**Maximum atomic spin moment and formation energy, crystals of space group Pm that contain platinum**

Maximum atomic spin moment and formation energy of 15 crystals of space group Pm that contain platinum, from PBEsol calculations in VASP. The mean atomic mass is not a calculated result. It follows from the formula.

| crystal | mean atomic mass (u) | max. spin moment of an atom (μB) | formation energy (eV/atom) |
|---|---|---|---|
| Fe9NiPdPt | 71.9 | 2.722 | 0.05 |
| MnFe3NiPt | 79.4 | 2.498 | 0.03 |
| Fe2Co3Ni6Pt | 69.6 | 2.734 | −0.04 |
| Fe3Co2Ni6Pt | 69.4 | 2.715 | −0.05 |
| Co10NiPt5 | 101.5 | 1.801 | −0.05 |
| Fe5Ni4Pt3 | 91.6 | 2.796 | −0.12 |
| Al2Ni2Cu3Pt3 | 94.7 | 0.363 | −0.22 |
| V2Pd3PtGe2 | 95.2 | 1.250 | −0.32 |
| VNi2PtSi4 | 59.5 | 0.510 | −0.38 |
| V2CoPtSi4 | 58.5 | 0.275 | −0.48 |
| CoPd4PtSi2Ge | 89.8 | 0.851 | −0.55 |
| VPd3Pt2Si3 | 93.8 | 1.784 | −0.63 |
| CoPtRu2Si4 | 71.1 | 0.224 | −0.67 |
| MnAl5Co2PtIr | 69.5 | 1.064 | −0.68 |
| NiPt2RuSi4 | 82.8 | 0.182 | −0.69 |

Crystals with a higher formation energy mostly have a larger maximum atomic spin moment. An exception is Al2Ni2Cu3Pt3: its formation energy is higher than that of VPd3Pt2Si3 (−0.22 eV/atom against −0.63 eV/atom), yet its maximum atomic spin moment is smaller (0.363 μB against 1.784 μB).